The density and mean nearest-neighbour distance shown below were not measured but calculated, with PET-OMat-S in UPET, for 17 crystals that contain selenium.

| crystal | structure | density (g/cm³) | mean nearest-neighbour distance (Å) |
|---|---|---|---|
| FeHSe2 | Cmcm | 5.3 | 2.08 |
| VCuSeS | Pmm2 | 4.6 | 2.33 |
| Zn2Cd2SeS3 | Pmm2 | 4.6 | 2.44 |
| GaInHgSe4 | I-4 | 5.8 | 2.52 |
| ZnCdSe2 | P6_3mc | 5.2 | 2.54 |
| ZrZnAg2Se4 | I-42m | 5.3 | 2.55 |
| PtSe2 | Pnnm | 9.2 | 2.57 |
| Zr4SeS7 | R3m | 3.8 | 2.58 |
| GaIn3Hg2Se8 | C2 | 5.7 | 2.58 |
| LiInCd2Se4 | I-42m | 4.8 | 2.61 |
| BaLi2SnSe4 | P-42c | 4.2 | 2.65 |
| Y2MgSe4 | spinel | 4.3 | 2.69 |
| HgCdSe2 | P-4m2 | 6.4 | 2.70 |
| KYHf2Se6 | Amm2 | 5.5 | 2.72 |
| Ge4Se3S | P4/mmm | 5.3 | 2.77 |
| Cd4Te3Se | P-43m | 5.5 | 2.78 |
| K3GaSe3 | P2_1/c | 3.1 | 2.82 |

Knowing the density of a crystal in this table does not tell us much about its mean nearest-neighbour distance, since the two show no clear relation here. If we sort the table by density, PtSe2 comes out on top with 9.2 g/cm³, and K3GaSe3 sits at the bottom with 3.1 g/cm³. Calculations like these cannot tell us whether every one of these crystals can actually be made, and some of them exist only on paper.